# Table of ionisation energy, band gap and surface energy for films with (100) faces

I used GPAW with r2SCAN to calculate the ionisation energy, band gap and surface energy for 18 films with (100) faces. The table gives the values I obtained.

```json
[
  {"crystal": "KHF2(100)", "crystal structure": "I4/mcm", "film": "13.7 Å", "ionisation energy (eV)": 8.7, "band gap (eV)": 7.8, "surface energy (J/m²)": 0.277},
  {"crystal": "Al2O3(100)", "crystal structure": "C2/m", "film": "5.8 Å", "ionisation energy (eV)": 7.3, "band gap (eV)": 5.2, "surface energy (J/m²)": 0.726},
  {"crystal": "PbHBrO(100)", "crystal structure": "Pnma", "film": "7.3 Å", "ionisation energy (eV)": 6.8, "band gap (eV)": 3.3, "surface energy (J/m²)": 0.352},
  {"crystal": "Ca3H2I4(100)", "crystal structure": "I4/mmm", "film": "8.9 Å", "ionisation energy (eV)": 6.6, "band gap (eV)": 3.8, "surface energy (J/m²)": 0.144},
  {"crystal": "BaSrF4(100)", "crystal structure": "P4/nmm", "film": "6.3 Å", "ionisation energy (eV)": 6.5, "band gap (eV)": 6.0, "surface energy (J/m²)": 0.561},
  {"crystal": "Zn3Se2S(100)", "crystal structure": "Cmc2_1", "film": "17.6 Å", "ionisation energy (eV)": 6.1, "band gap (eV)": 2.5, "surface energy (J/m²)": 0.392},
  {"crystal": "Cs2PdI6(100)", "crystal structure": "I4/mmm", "film": "4.4 Å", "ionisation energy (eV)": 6.0, "band gap (eV)": 1.1, "surface energy (J/m²)": 0.140},
  {"crystal": "ZrHfS4(100)", "crystal structure": "I-4m2", "film": "7.6 Å", "ionisation energy (eV)": 6.0, "band gap (eV)": 1.1, "surface energy (J/m²)": 0.447},
  {"crystal": "AlInAsP(100)", "crystal structure": "Pmn2_1", "film": "4.1 Å", "ionisation energy (eV)": 5.8, "band gap (eV)": 2.2, "surface energy (J/m²)": 0.632},
  {"crystal": "SrHBr(100)", "crystal structure": "P4/nmm", "film": "12.5 Å", "ionisation energy (eV)": 5.5, "band gap (eV)": 4.4, "surface energy (J/m²)": 0.502},
  {"crystal": "Mg5Te3Se2(100)", "crystal structure": "C2/m", "film": "13.7 Å", "ionisation energy (eV)": 5.4, "band gap (eV)": 1.8, "surface energy (J/m²)": 0.393},
  {"crystal": "RbAuI3(100)", "crystal structure": "C2/m", "film": "11.7 Å", "ionisation energy (eV)": 5.4, "band gap (eV)": 0.9, "surface energy (J/m²)": 0.127},
  {"crystal": "Al2InSbAs2(100)", "crystal structure": "Imm2", "film": "4.2 Å", "ionisation energy (eV)": 5.4, "band gap (eV)": 1.8, "surface energy (J/m²)": 0.536},
  {"crystal": "BaTeS2(100)", "crystal structure": "P-42_1m", "film": "10.8 Å", "ionisation energy (eV)": 5.3, "band gap (eV)": 1.3, "surface energy (J/m²)": 0.379},
  {"crystal": "CdBiS2Br(100)", "crystal structure": "C2/m", "film": "6.6 Å", "ionisation energy (eV)": 5.2, "band gap (eV)": 1.1, "surface energy (J/m²)": 0.444},
  {"crystal": "In3As2P(100)", "crystal structure": "Imm2", "film": "6.4 Å", "ionisation energy (eV)": 5.2, "band gap (eV)": 0.8, "surface energy (J/m²)": 0.663},
  {"crystal": "KH2N(100)", "crystal structure": "P4_2/ncm", "film": "7.4 Å", "ionisation energy (eV)": 3.4, "band gap (eV)": 2.5, "surface energy (J/m²)": 0.157},
  {"crystal": "KCdSb(100)", "crystal structure": "P4/nmm", "film": "9.6 Å", "ionisation energy (eV)": 3.3, "band gap (eV)": 0.8, "surface energy (J/m²)": 0.364}
]
```

The ionisation energy ranges from 3.3 eV for KCdSb(100) to 8.7 eV for KHF2(100). In general I found that a larger band gap goes together with a higher ionisation energy, but not in every case. For KH2N(100) and Cs2PdI6(100), the relation is reversed. The band gap of KH2N(100) is larger (2.5 eV against 1.1 eV), but its ionisation energy is lower (3.4 eV against 6.0 eV).